**Table of gap between filled and empty levels and maximum atomic spin moment for point defects in crystals that contain lithium**

I used VASP 6.6.1 with PBE0 to calculate the gap between filled and empty levels and maximum atomic spin moment of 13 point defects in crystals that contain lithium, and the table lists the results. Before these calculations, I relaxed the crystal structures with PBEsol.

```
crystal      crystal structure                                       defect  gap between filled and empty levels (eV)  max. spin moment of an atom (μB)
LiAl10CuO16               P2/m                   Zn-doped, cell of 28 atoms                                      4.25                              0.74
Li8TiO6                 P6_3cm             F interstitial, cell of 31 atoms                                      4.00                              0.49
Li3BN2                I4_1/amd                  B vacancy, cell of 23 atoms                                      2.52                              0.34
LiI                   wurtzite                   Se-doped, cell of 36 atoms                                      2.41                              0.49
Li2H2SeO5                 P2_1                                     12.5% Hg                                      1.94                              0.47
LiAlS2                     R3m                   Pb-doped, cell of 28 atoms                                      1.65                              0.29
Li4AgF5                   C2/m   Li vacancy (5-fold site), cell of 29 atoms                                      1.08                              0.30
Cs4LiFeBr8              P4/mmm  Br vacancy (next to 1 Li), cell of 27 atoms                                      1.06                              3.41
SrLi3GaTe4               P-43m                   Hg-doped, cell of 36 atoms                                      0.95                              0.07
Li2O              antifluorite                 Li vacancy, cell of 47 atoms                                      0.00                              0.10
LiO                   P6_3/mmc   Li vacancy (site 1 of 2), cell of 31 atoms                                      0.00                              0.07
SrLiIn3P4                P-43m                                     16.7% Cd                                      0.00                              0.10
Na3Li3CdBr8               C2/m   Li vacancy (site 2 of 2), cell of 29 atoms                                      0.00                              0.11
```

Crystals with a larger maximum atomic spin moment mostly have a larger gap between filled and empty levels as well. The Br vacancy in Cs4LiFeBr8 does not fit this tendency: its maximum atomic spin moment is larger than that of the B vacancy in Li3BN2 (3.41 μB against 0.34 μB), yet its gap between filled and empty levels is smaller (1.06 eV against 2.52 eV).